Point defects in crystals that contain molybdenum: density of states near the Fermi level, maximum shift of a host atom and outward shift of the neighbours

I calculated the density of states near the Fermi level, maximum shift of a host atom and outward shift of the neighbours of 7 point defects in crystals that contain molybdenum with r2SCAN+D3(BJ)-ATM, using the unnamed plane-wave code, and collected the results in the table below.

| crystal | crystal structure | defect | DOS within 0.4 eV of the Fermi level (states/eV per atom) | max. shift of a host atom (Å) | mean outward shift of neighbours (Å) |
|---|---|---|---|---|---|
| TaMoSe2S2 | P-6m2 | S vacancy, cell of 23 atoms | 0.2 | 0.4 | 0.2 |
| NbMoSe2S2 | P3m1 | S vacancy (next to 3 Mo), cell of 23 atoms | 0.4 | 0.1 | 0.0 |
| Al8Mo3 | C2/m | Mo vacancy (11-fold site), cell of 32 atoms | 0.2 | 0.2 | 0.0 |
| Mo | bcc | Mo vacancy, cell of 31 atoms | 0.6 | 0.0 | 0.0 |
| ReMo3S8 | Pmm2 | Mo vacancy (site 2 of 3), cell of 23 atoms | 0.3 | 0.1 | 0.0 |
| OsMo3 | Pm-3n | Mo vacancy, cell of 31 atoms | 0.9 | 0.1 | -0.1 |
| TiMoSi2C4 | P3m1 | C-on-Si antisite (site 2 of 2), cell of 32 atoms | 0.3 | 0.3 | -0.2 |

The maximum shift of a host atom and the density of states near the Fermi level tend to run against each other: where the maximum shift of a host atom is larger, the density of states near the Fermi level is mostly lower. Compare the Mo vacancy in OsMo3 with the Mo vacancy in Mo. With 0.1 Å against 0.0 Å, the Mo vacancy in OsMo3 has a larger maximum shift of a host atom, yet its density of states near the Fermi level of 0.9 states/eV per atom is higher than the 0.6 states/eV per atom of the Mo vacancy in Mo. In this table the S vacancy in TaMoSe2S2 reaches the largest maximum shift of a host atom, 0.4 Å, while the Mo vacancy in Mo has the smallest maximum shift of a host atom, 0.0 Å.